Crystals of space group Pm: bulk modulus and density

For each of 11 crystals of space group Pm, the table gives the bulk modulus and density as calculated with PET-OMat-S in UPET.

```
crystal        bulk modulus (GPa)  density (g/cm³)
Al4Ga2Sb3As3                   54             4.32
Al2GaSb2As                     51             4.39
Al3Ga4InAs8                    61             4.57
EuGa2Se2S2                     32             4.79
Al3In3Co2Ag2                   85             6.92
Co3PdSi3Ge                    168             7.05
TaNb7C2N2                     218             8.67
Zr4Pd3PtSiGe3                 152             9.06
NiPd2PtGe4                    127             9.83
NiPdIr2Ge4                    146            11.17
Hf5WMo2N8                     289            12.83
```

As a tendency, a higher density goes with a higher bulk modulus. Compare NiPd2PtGe4 with Co3PdSi3Ge: the density is 9.83 g/cm³ against 7.05 g/cm³, so higher for NiPd2PtGe4, while the bulk modulus of NiPd2PtGe4 is lower, 127 GPa against 168 GPa.

The 4 crystals that contain gallium have a mean bulk modulus of 50 GPa, against 169 GPa for the others. The bulk modulus of Hf5WMo2N8 is the highest in the table, at 289 GPa, and that of EuGa2Se2S2 the lowest, at 32 GPa.